**On the mean nearest-neighbour distance, density of states near the Fermi level and density of crystals of space group Pmmm**

For 12 crystals of space group Pmmm we list here the mean nearest-neighbour distance, density of states near the Fermi level and density, which were obtained from calculations with PBE, carried out in VASP 6.6.1.

| crystal | mean nearest-neighbour distance (Å) | DOS within 0.2 eV of the Fermi level (states/eV per atom) | density (g/cm³) |
|---|---|---|---|
| FeNiPtRe | 2.59 | 1.3 | 15.7 |
| MnFePt2 | 2.70 | 0.8 | 14.3 |
| Hf4CO3 | 2.26 | 0.4 | 13.3 |
| Fe2CoPt | 2.54 | 1.1 | 11.9 |
| Ta2SiGe | 2.63 | 0.4 | 11.7 |
| Ta3Si5 | 2.56 | 0.4 | 9.2 |
| CuPbSO | 2.31 | 0.4 | 7.2 |
| Zr3TiN4 | 2.24 | 0.4 | 6.8 |
| Ti2TaNbSi4 | 2.58 | 0.5 | 6.5 |
| MoSnO4F2 | 1.92 | 0.2 | 4.2 |
| ZrTeO4F2 | 1.96 | 0.2 | 4.0 |
| Sc2PBr2Cl | 2.62 | 0.3 | 3.5 |

A tendency can be seen between the two properties, in that a higher density of states near the Fermi level usually comes with a higher density. Compare Ti2TaNbSi4 and Hf4CO3. Although the density of states near the Fermi level of Ti2TaNbSi4 is higher (0.5 states/eV per atom against 0.4 states/eV per atom), its density (6.5 g/cm³) is lower than the 13.3 g/cm³ of Hf4CO3.